### Calculated electron affinity, ionisation energy and band gap of films that contain sulfur

Values of electron affinity, ionisation energy and band gap are given for 6 films that contain sulfur. They were obtained from PBEsol+D3(BJ) calculations run in VASP 6.6.1. All calculations use structures previously relaxed with r2SCAN.

| crystal | crystal structure | film | electron affinity (eV) | ionisation energy (eV) | band gap (eV) |
|---|---|---|---|---|---|
| LaSO(110) | Cmce | 13.4 Å | 1.9 | 3.579 | 1.687 |
| SrAgSF(100) | P4/nmm | 8.1 Å | 3.0 | 3.905 | 0.913 |
| Cu2S(001) | P4_32_12 | 7.8 Å | 3.7 | 4.715 | 1.005 |
| La2SO2(10-11) | P-3m1 | 12.4 Å | 2.0 | 4.830 | 2.796 |
| Zn2CdSeS2(100) | I-4m2 | 7.9 Å | 4.0 | 5.830 | 1.784 |
| Zn2BeSe2S(11-20) | P3m1 | 5.7 Å | 3.9 | 5.934 | 2.081 |

A larger band gap mostly goes with a higher ionisation energy in these crystals. An exception is LaSO(110): its band gap is larger than that of SrAgSF(100) (1.687 eV against 0.913 eV), yet its ionisation energy is lower (3.579 eV against 3.905 eV). Of the crystals listed, La2SO2(10-11) has the largest band gap (2.796 eV) and SrAgSF(100) the smallest (0.913 eV).